The table lists the Fermi velocity, lattice parameter b, volume per atom and density of states near the Fermi level of 8 crystals of space group Pmm2 that contain tungsten. All values were calculated with revTPSS in VASP.

```
crystal  mean Fermi velocity (×10⁵ m/s)  b (Å)  volume per atom (Å³)  DOS within 0.2 eV of the Fermi level (states/eV per atom)
VWC2                               3.07   2.85                   9.8                                                        0.7
WMoN2                              5.55   2.88                  10.1                                                        0.5
TaWC2                              3.75   2.96                  10.8                                                        0.6
NbWC2                              3.71   2.96                  10.9                                                        0.6
HfWC2                              3.01   3.04                  11.5                                                        0.7
ZrWC2                              2.92   3.05                  11.7                                                        0.8
PtIrW2                             5.50   4.44                  14.8                                                        0.5
AgIrW2                             4.03   4.48                  15.1                                                        0.6
```

The largest lattice parameter b in the table belongs to AgIrW2, with 4.48 Å. The smallest belongs to VWC2, with 2.85 Å. Where the lattice parameter b is larger, the volume per atom is mostly larger too. The mean lattice parameter b is 2.97 Å for the 5 crystals that contain carbon. For the rest it is 3.93 Å.